# Calculated ionisation energy and minimum direct gap for single layers that contain selenium

Calculations with PBEsol+D3(BJ) in SIESTA provide the ionisation energy and minimum direct gap of 10 single layers that contain selenium, which are given in the table below. The calculations use structures that had previously been relaxed with PBE+D3(BJ).

| crystal | ionisation energy (eV) | minimum direct gap (eV) |
|---|---|---|
| GaSe | 5.86 | 2.2 |
| InCuP2Se6 | 4.97 | 0.6 |
| BiSb3Te4Se2 | 5.11 | 1.0 |
| In8Te2Se5S | 5.87 | 1.6 |
| BiSbTe2Se | 5.35 | 1.2 |
| Sb2Te2Se | 4.96 | 1.0 |
| InSe | 5.96 | 1.8 |
| BiSbTeSe2 | 5.66 | 1.2 |
| SnSeS | 6.17 | 1.1 |
| Sb2Se3 | 5.21 | 0.9 |

The minimum direct gap is largest for GaSe, at 2.2 eV, and smallest for InCuP2Se6, at 0.6 eV. In general, a larger minimum direct gap goes together with a higher ionisation energy. Compare GaSe with SnSeS. The minimum direct gap is larger for GaSe (2.2 eV, against 1.1 eV), while the ionisation energy of GaSe is lower (5.86 eV, against 6.17 eV).